## Computed band gaps in a set of crystals that contain magnesium

This table holds calculated band gaps for 11 crystals that contain magnesium. The method was WC, and the program FLEUR MaX-R8.1. Structural relaxation had been carried out earlier with PBEsol, not with the method of these calculations. Mean atomic masses follow from the formulas alone and are not part of the computed results.

```
crystal,structure,mean atomic mass (u),band gap (eV)
MgScTe2I,I-4m2,90.27,0.84
Ca2Mg4Te3S3,C2/m,54.70,1.42
MgAlGaO4,R3m,26.43,2.92
MgSn3,Cu3Au type,95.11,0.00
LaMg2,P6_3/mmc,62.51,0.00
MgTe,rock salt,75.95,0.48
MgGeN2,R3m,31.24,0.22
MgH2,rutile,8.77,3.52
Mg2TeS,R3m,52.07,1.38
Mg3As2,P-3m1,44.55,0.91
SrMg2N2,P4mm,32.85,1.15
```

In general, the mean atomic mass is lower where the band gap is larger. Against the tendency, Ca2Mg4Te3S3 shows a larger band gap than MgGeN2 (1.42 eV against 0.22 eV) together with a higher mean atomic mass (54.70 u against 31.24 u).